# Calculated ionisation energy, electron affinity and band gap across films that contain oxygen

Using r2SCAN in VASP, we calculated the ionisation energy, electron affinity and band gap of 14 films that contain oxygen, and the results are listed below. Structure relaxation was done separately, with PBEsol, ahead of the calculations reported here.

```
crystal	crystal structure	film	ionisation energy (eV)	electron affinity (eV)	band gap (eV)
LaYO3(010)	P2_1/m	5.6 Å	3.96	1.0	2.972
La3YO6(010)	Cm	3.9 Å	4.40	1.1	3.322
La2O3(0001)	P-3m1	12.1 Å	5.71	1.2	4.481
K2PdO2(010)	Immm	10.5 Å	1.99	1.6	0.433
ZrHfO4(100)	Pmmn	5.4 Å	4.88	1.9	3.011
TaAgO3(11-20)	R-3c	5.5 Å	5.71	3.1	2.589
HfO2(100)	rutile	12.0 Å	8.06	3.5	4.573
CO2(001)	P4_12_12	5.6 Å	9.50	3.5	6.008
Si2N2O(010)	Cmc2_1	5.5 Å	6.62	3.5	3.125
AlBiO3(11-20)	R3c	10.7 Å	6.10	3.6	2.529
SiO2(110)	C222_1	13.1 Å	6.71	4.4	2.306
InHO2(100)	Pmn2_1	9.9 Å	6.78	4.6	2.207
GeO2(001)	rutile	5.8 Å	8.61	5.7	2.877
WO3(100)	P4/ncc	5.3 Å	8.77	5.9	2.892
```

Crystals with a higher ionisation energy tend to have a larger electron affinity as well, though there are exceptions. Exceptions exist. Take CO2(001): its ionisation energy, 9.50 eV, is higher than that of InHO2(100), 6.78 eV. Yet its electron affinity, 3.5 eV, is smaller than that of InHO2(100), 4.6 eV.